For 13 crystals that contain platinum, the net spin moment per atom and formation energy were calculated with PBE using VASP, and the results are collected in the table below. It should be kept in mind that the mean atomic mass follows from the formula and is therefore not an outcome of the calculations.

| crystal | structure | net moment per atom (μB) | formation energy (eV/atom) | mean atomic mass (u) |
|---|---|---|---|---|
| Co2PtO4 | Imma | 0.80 | -0.625 | 53.8 |
| Fe2PtB3 | Cmcm | 0.22 | -0.165 | 56.5 |
| Mn2FePt | P4/mmm | 1.78 | -0.091 | 90.2 |
| FeCoNiPt | P4mm | 1.40 | -0.049 | 92.1 |
| Y6Ni12Au4Pt | Im-3m | 0.00 | -0.488 | 96.6 |
| La2CoPtSi2 | Pmmn | 0.01 | -0.829 | 98.0 |
| Fe3NiPt2 | C2/m | 1.62 | -0.088 | 102.7 |
| SrCoPt3As6 | C2/c | 0.00 | -0.577 | 107.4 |
| Fe5Pt3 | Im-3m | 1.96 | -0.053 | 108.1 |
| Fe3Co4Pt5 | Pmmm | 1.47 | -0.155 | 114.9 |
| Al2NiPt3 | Pmma | 0.00 | -0.767 | 116.3 |
| CaMnAl3Pt6 | P6_3/mmc | 0.00 | -0.746 | 122.4 |
| Hf3Co2PtPb3 | P-6 | 0.00 | -0.218 | 163.3 |

In most cases, a larger net spin moment per atom is accompanied by a higher formation energy. Co2PtO4 departs from this tendency: its net spin moment per atom is larger than that of Hf3Co2PtPb3 (0.80 μB against 0.00 μB), yet its formation energy is lower (-0.625 eV/atom against -0.218 eV/atom).

The same irregularity appears for Mn2FePt relative to FeCoNiPt. Here Mn2FePt has the larger net spin moment per atom of the two, with 1.78 μB against 1.40 μB, and yet its formation energy is lower, amounting to -0.091 eV/atom as against -0.049 eV/atom for FeCoNiPt. A mean net spin moment per atom of 1.41 μB is found for the 6 crystals that contain iron, compared with 0.12 μB for the rest of the table.